**Scandium vacancies: outward shift of the neighbours and density of states near the Fermi level**

With the unnamed code, the outward shift of the neighbours and density of states near the Fermi level were computed at the r2SCAN level for 7 scandium vacancies, which are collected in the following table.

| crystal | crystal structure | defect | mean outward shift of neighbours (Å) | DOS within 0.4 eV of the Fermi level (states/eV per atom) |
|---|---|---|---|---|
| Sc8Se | P-62m | Sc vacancy (12-fold site), cell of 26 atoms | 0.08 | 1.1 |
| ScC | rock salt | Sc vacancy, cell of 53 atoms | 0.14 | 0.7 |
| Y3ScCu4 | Im-3m | Sc vacancy, cell of 31 atoms | 0.28 | 0.7 |
| Sc4Co7Ge6 | Im-3m | Sc vacancy, cell of 33 atoms | -0.07 | 0.7 |
| Sc4GaPt3 | R-3m | Sc vacancy (8-fold site), cell of 31 atoms | -0.24 | 0.6 |
| ScN | rock salt | Sc vacancy, cell of 31 atoms | 0.13 | 0.3 |
| ThSc3As4 | Pm-3m | Sc vacancy, cell of 31 atoms | 0.10 | 0.2 |

Of all entries, the Sc vacancy in Sc8Se has the highest density of states near the Fermi level, at 1.1 states/eV per atom, and the Sc vacancy in ThSc3As4 the lowest, at 0.2 states/eV per atom. No clear relation between the density of states near the Fermi level and the outward shift of the neighbours is seen in this table.